Formation energy, elastic constant C33, mean nearest-neighbour distance and shear modulus were calculated for 8 crystals that contain tantalum with PET-MAD-S 1.6 in UPET and are collected below.

| crystal | structure | formation energy (eV/atom) | C33 (GPa) | mean nearest-neighbour distance (Å) | shear modulus (GPa) |
|---|---|---|---|---|---|
| Hf3TaNb2C6 | P-3m1 | -0.9368 | 428.2 | 2.26 | 173 |
| TaSi4C5 | R3m | -0.2038 | 483.8 | 1.91 | 142 |
| Ta5MoC6 | P-3m1 | -0.5955 | 382.1 | 2.22 | 140 |
| Ta2C | CdI2 type | -0.7180 | 461.5 | 2.19 | 124 |
| TaW2Mo3 | P4/mmm | -0.0794 | 341.2 | 2.75 | 99 |
| TaNbRu6 | P4/mmm | -0.1691 | 290.2 | 2.74 | 86 |
| Ti2TaWN2 | P4mm | -0.6235 | 167.6 | 2.17 | 83 |
| Ti2TaMo3 | P4/mmm | -0.1122 | 222.3 | 2.76 | 37 |

Range of shear modulus: from 37 GPa for Ti2TaMo3 to 173 GPa for Hf3TaNb2C6. In most rows a higher elastic constant C33 goes with a higher shear modulus.

Exception: TaSi4C5 has the higher elastic constant C33 (483.8 GPa vs 428.2 GPa for Hf3TaNb2C6), but its shear modulus is lower (142 GPa vs 173 GPa). Crystals that contain carbon: 4, mean shear modulus 145 GPa. All others: mean 76 GPa.